# Calculated shear modulus, longitudinal speed of sound and mean nearest-neighbour distance of crystals of the Cu3Au type

The table lists the shear modulus, longitudinal speed of sound and mean nearest-neighbour distance of 11 crystals of the Cu3Au type, calculated with PBE in CP2K 2026.2.

| crystal | shear modulus (GPa) | longitudinal speed of sound (km/s) | mean nearest-neighbour distance (Å) |
|---|---|---|---|
| ZrAl3 | 65.44 | 6.76 | 2.905 |
| Al3Ni | 35.55 | 6.21 | 2.716 |
| TaRh3 | 153.59 | 5.82 | 2.754 |
| ScPd3 | 62.16 | 4.95 | 2.839 |
| ZrZn3 | 44.51 | 4.66 | 2.881 |
| YZr3 | 25.84 | 4.22 | 3.278 |
| ZnPt3 | 72.47 | 4.18 | 2.781 |
| ScIn3 | 21.08 | 3.49 | 3.214 |
| Cd3Pd | 23.72 | 3.46 | 3.017 |
| La3Sn | 21.73 | 3.25 | 3.608 |
| ZrHg3 | 26.07 | 3.02 | 3.150 |

On the whole, a higher shear modulus goes with a smaller mean nearest-neighbour distance. Compare ZrAl3 and Al3Ni: the first has the higher shear modulus, 65.44 GPa against 35.55 GPa, but its mean nearest-neighbour distance is larger, 2.905 Å against 2.716 Å. No crystal here exceeds La3Sn in mean nearest-neighbour distance, and none falls below Al3Ni.